### Elastic constant C33 and effective electron mass for a set of crystals of four elements

Each row holds one of 6 crystals of four elements, together with its elastic constant C33 and effective electron mass. The values come from PBE calculations run in VASP.

```json
[
  {"crystal": "Y2ScAlN4", "structure": "R-3m", "C33 (GPa)": 380, "electron mass (mₑ)": 0.3},
  {"crystal": "Al2Ga3As4P", "structure": "R3m", "C33 (GPa)": 137, "electron mass (mₑ)": 0.1},
  {"crystal": "NaLaSO", "structure": "P4/nmm", "C33 (GPa)": 88, "electron mass (mₑ)": 0.4},
  {"crystal": "Mg3Cd3SeS5", "structure": "P3m1", "C33 (GPa)": 83, "electron mass (mₑ)": 0.2},
  {"crystal": "NaCu3SO", "structure": "R3m", "C33 (GPa)": 45, "electron mass (mₑ)": 2.6},
  {"crystal": "Rb2PtBr3Cl3", "structure": "R3m", "C33 (GPa)": 19, "electron mass (mₑ)": 0.7}
]
```

- Crystals with a higher elastic constant C33 mostly have a smaller effective electron mass, though not every pair follows this.
- One exception is Y2ScAlN4: its elastic constant C33 is higher than that of Al2Ga3As4P (380 GPa against 137 GPa), yet its effective electron mass is larger, at 0.3 mₑ against 0.1 mₑ.
- At the top end of the effective electron mass range stands NaCu3SO with 2.6 mₑ. The bottom end is Al2Ga3As4P with 0.1 mₑ.